The table below lists the effective hole mass, minimum direct gap, effective electron mass and volume per atom of 10 crystals that contain sulfur, all calculated with rev-vdW-DF2 in VASP.

| crystal | structure | hole mass (mₑ) | minimum direct gap (eV) | electron mass (mₑ) | volume per atom (Å³) |
|---|---|---|---|---|---|
| Ge4SeS3 | Imm2 | 0.126 | 0.75 | 0.3 | 20.880 |
| Ga4In4Se7S | Pm | 0.132 | 0.37 | 0.1 | 26.883 |
| BiSbTe2S | Cm | 0.279 | 0.53 | 0.2 | 30.555 |
| Mg2Al2Te2S3 | P-3m1 | 0.343 | 2.64 | 0.3 | 24.053 |
| ZnPbSeS | P6_3mc | 0.511 | 1.19 | 0.3 | 25.631 |
| PtSnS4 | P2/m | 0.549 | 1.19 | 0.6 | 20.665 |
| HfS2 | CdI2 type | 0.708 | 1.80 | 0.6 | 21.960 |
| MoSeS | P-6m2 | 0.850 | 0.83 | 0.6 | 19.119 |
| Hg3SO6 | P3_121 | 1.630 | 0.81 | 0.4 | 14.914 |
| W4Te7S | Pm | 1.887 | 0.73 | 0.5 | 24.614 |

There is a general tendency for the effective electron mass to be larger where the effective hole mass is larger. Hg3SO6 goes against this. Its effective hole mass is larger than that of PtSnS4 (1.630 mₑ against 0.549 mₑ), yet its effective electron mass is smaller (0.4 mₑ against 0.6 mₑ).